The minimum optical phonon frequency, elastic constant C33, formation energy and volume per atom of crystals of space group P-6m2

This table covers 20 crystals of space group P-6m2. Its columns show the minimum optical phonon frequency, elastic constant C33, formation energy and volume per atom. Each value is the result of a calculation with SevenNet-l3i5, done in SevenNet 0.13.0.

| crystal | min. optical phonon at Γ (cm⁻¹) | C33 (GPa) | formation energy (eV/atom) | volume per atom (Å³) |
|---|---|---|---|---|
| Na4CaCS | 70.0 | 55.07 | -0.025 | 21.6 |
| Sr2NiCuSb2 | 45.4 | 64.00 | -0.686 | 25.8 |
| Sc2AlSb3 | 51.9 | 80.24 | -0.591 | 25.8 |
| Sc2Co2N3Cl3 | -152.6 | 80.63 | -0.737 | 15.8 |
| Sr2Cd5Ag5 | 33.0 | 84.94 | -0.226 | 24.3 |
| BaSrHf2S6 | -95.5 | 109.62 | -1.753 | 25.2 |
| Fe2AsBr | -87.7 | 124.08 | 0.015 | 16.6 |
| Zn3AsP | -41.2 | 135.08 | -0.157 | 20.6 |
| Sc4AlGeC2 | 81.1 | 156.33 | -0.580 | 17.2 |
| KAgMo2C2 | 52.1 | 167.77 | 0.462 | 16.2 |
| La2LuScO6 | 67.6 | 184.70 | -3.514 | 15.7 |
| Sc2AlBiO6 | -217.2 | 193.78 | -2.536 | 13.1 |
| LuY2ScO6 | 71.3 | 199.90 | -3.540 | 14.4 |
| TaMnFe4 | 55.0 | 263.41 | -0.114 | 12.4 |
| Ta2AsP | 122.3 | 338.36 | -0.730 | 16.9 |
| Ir6GePb | -42.3 | 354.95 | 0.273 | 15.6 |
| HfCrN2 | -101.3 | 370.40 | -0.796 | 10.5 |
| Ru4SiPb | -105.1 | 406.66 | 0.286 | 15.2 |
| TiMo2C3 | 69.1 | 697.69 | -0.241 | 10.4 |
| Ta2V3C5 | 57.2 | 699.84 | -0.222 | 10.1 |

Crystals with a larger volume per atom mostly have a lower elastic constant C33. The rule is not strict, though. Not every crystal fits. Zn3AsP has a larger volume per atom than Sc2Co2N3Cl3, 20.6 Å³ against 15.8 Å³. Yet its elastic constant C33 is higher, 135.08 GPa against 80.63 GPa. Compare HfCrN2 and TiMo2C3. Their volume per atom barely differs: 10.5 Å³ against 10.4 Å³. Their elastic constant C33 does: 370.40 GPa against 697.69 GPa. The table lists phonon frequencies. Negative values are a common way to write imaginary frequencies. Where they appear, the structure is unstable in this form.